The table lists the lattice parameter a, product of resistivity and mean free path and Drude plasma energy of 6 crystals of space group P6_3/mmc, calculated with PBE+D3(BJ) in VASP. Mean atomic masses were determined from the formulas and are not computed results.

<table>
<tr><th>crystal</th><th>a (Å)</th><th>resistivity × mean free path (×10⁻¹⁶ Ω m²)</th><th>mean atomic mass (u)</th><th>Drude plasma energy (eV)</th></tr>
<tr><td>NbS2</td><td>3.3030</td><td>13.6</td><td>52</td><td>3.4</td></tr>
<tr><td>TaS2</td><td>3.3007</td><td>15.4</td><td>82</td><td>3.2</td></tr>
<tr><td>NbTe2</td><td>3.6367</td><td>17.9</td><td>116</td><td>3.0</td></tr>
<tr><td>TaTe2</td><td>3.6443</td><td>18.5</td><td>145</td><td>3.0</td></tr>
<tr><td>VS2</td><td>3.1358</td><td>20.4</td><td>38</td><td>2.4</td></tr>
<tr><td>VSe2</td><td>3.2937</td><td>43.7</td><td>70</td><td>1.9</td></tr>
</table>

For the majority of entries, a higher Drude plasma energy is accompanied by a smaller product of resistivity and mean free path. The lowest Drude plasma energy in the table is that of VSe2 (1.9 eV), and the highest Drude plasma energy is that of NbS2 (3.4 eV).